The following table covers 18 films with (110) faces that contain selenium. It shows their calculated ionisation energy, minimum direct gap and electron affinity, obtained with HSE06 in VASP 6.6.1. Before these calculations, each structure had been relaxed with PBEsol.

```
crystal,crystal structure,film,ionisation energy (eV),minimum direct gap (eV),electron affinity (eV)
Hg2SeS(110),–,"9 Å, S at the surface",5.995,1.3,4.68
TlCuSe2(110),I-42d,8.3 Å,5.402,0.8,4.64
GaCuSe2(110),I-42d,5.9 Å,6.002,1.8,4.56
HgSe(110),zinc blende,8.8 Å,5.766,1.3,4.49
Sb4Te3Se3(110),P-1,7.0 Å,5.297,1.2,4.09
Hg2TeSe(110),–,"9 Å, Te at the surface",5.227,1.2,4.05
GaAgSe2(110),I-42d,8.4 Å,6.306,2.4,3.93
CdSe(110),zinc blende,6.4 Å,6.172,2.4,3.75
Ga2Cu2Te3Se(110),–,"8 Å, Se at the surface",5.455,1.9,3.72
BeSe(110),zinc blende,9.1 Å,6.579,3.9,3.54
Mg5Zn5Te6Se4(110),–,"11 Å, Se at the surface",6.056,2.6,3.45
Pb4Se3S(110),P4/mmm,9.1 Å,4.676,1.3,3.41
SnSe(110),rock salt,4.2 Å,5.170,2.0,3.40
Pb2SeS(110),P4mm,9.2 Å,4.746,1.3,3.40
Zn2SeS(110),–,"8 Å, S at the surface",6.470,3.1,3.40
ZnSe(110),zinc blende,10.0 Å,6.292,2.9,3.35
Th5Si5Se4O16(110),–,"13 Å, Se at the surface",5.934,2.7,3.28
Pb4TeSe2S(110),P4mm,6.1 Å,4.639,1.6,3.01
```

On the whole, a larger minimum direct gap goes with a higher ionisation energy in this table. A few crystals may not follow this. Not every pair fits. Compare Pb4TeSe2S(110) (minimum direct gap 1.6 eV, ionisation energy 4.639 eV) with TlCuSe2(110) (minimum direct gap 0.8 eV, ionisation energy 5.402 eV). The minimum direct gap is larger for Pb4TeSe2S(110), and yet the ionisation energy is lower. The largest minimum direct gap in this set belongs to BeSe(110), and the smallest minimum direct gap belongs to TlCuSe2(110). Their values are 3.9 eV and 0.8 eV. Of the crystals in the table, 3 contain zinc. These have a mean minimum direct gap of 2.9 eV. The other crystals have a mean of 1.8 eV.